Calculated substitution energy and change in volume per atom of point defects in crystals that contain silicon

The table below lists the substitution energy and change in volume per atom of 18 point defects in crystals that contain silicon, all calculated with PBE in GPAW.

| crystal | crystal structure | defect | substitution energy (eV) | change in volume (%) |
|---|---|---|---|---|
| NbSiC2 | P6_3mc | Ta-doped, cell of 32 atoms | −0.08 | 0.03 |
| SiGe2Sn | P3m1 | In-doped, cell of 32 atoms | 0.25 | −0.38 |
| Si | Ia-3 | As-doped, cell of 32 atoms | 0.30 | 0.23 |
| Si3Ge5 | P3m1 | Al-doped, cell of 32 atoms | 0.37 | 0.25 |
| Si3Ge2 | R3m | As-doped, cell of 40 atoms | 0.40 | 0.35 |
| Si2Ge3Sn | I-4m2 | In-doped, cell of 30 atoms | 0.41 | −0.03 |
| Si5Ge | P-3m1 | As-doped, cell of 48 atoms | 0.45 | −0.21 |
| Si3Ge | R-3 | Sb-doped, cell of 32 atoms | 0.48 | 1.50 |
| Co3NiSi8 | Fmmm | Fe-doped, cell of 24 atoms | 0.56 | 0.21 |
| Si9Ge | R3m | As-doped, cell of 30 atoms | 0.56 | 0.15 |
| SiGe | Pm | In-doped, cell of 32 atoms | 0.75 | 1.71 |
| Si3Ge3C2 | R3m | Sb-doped, cell of 32 atoms | 0.98 | 3.59 |
| Cr3Si | Pm-3n | Al-doped, cell of 32 atoms | 1.04 | 0.65 |
| W3Si5Ge | Fmm2 | As-doped, cell of 27 atoms | 1.13 | 0.97 |
| W4Si7Ge | Amm2 | As-doped, cell of 24 atoms | 1.14 | 1.04 |
| Co3RhSi4 | R3 | As-doped, cell of 32 atoms | 1.36 | 0.92 |
| SiSnC2 | R3m | Pb-doped, cell of 28 atoms | 2.57 | 3.63 |
| Si3Ge3N8 | Imm2 | S-doped, cell of 28 atoms | 3.49 | 4.96 |

On the whole, crystals with a higher substitution energy also have a larger change in volume per atom, though the rule is not strict. The trend is not without exceptions. The substitution energy of As-doped Si5Ge is higher than that of As-doped Si, 0.45 eV compared with 0.30 eV, but the change in volume per atom of As-doped Si5Ge is smaller: −0.21 % against 0.23 %.